Table of net spin moments per atom for crystals of space group P-3m1

For 6 crystals of space group P-3m1, the net spin moments per atom were calculated with r2SCAN in VASP and are given in the table. Prior to these calculations, the structures had been relaxed with PBE+D3(BJ). Unlike the other values, the mean atomic mass is obtained from the formula alone.

```
crystal  net moment per atom (μB)  mean atomic mass (u)
VSnTe4                       0.24                113.34
VSnSe4                       0.19                 80.92
VSnS4                        0.17                 49.65
VSn2S6                       0.11                 53.41
VAg2F6                       0.11                 42.30
Li2VF6                       0.11                 19.87
```

Replacing one element by the next in its group gives the series VSnS4 0.17 μB, VSnSe4 0.19 μB, VSnTe4 0.24 μB. The net spin moment per atom increases throughout. Crystals with a higher mean atomic mass tend to have a larger net spin moment per atom as well. VSn2S6 does not follow this tendency. Compared with VSnS4, it has the higher mean atomic mass (53.41 u against 49.65 u), but the smaller net spin moment per atom (0.11 μB against 0.17 μB).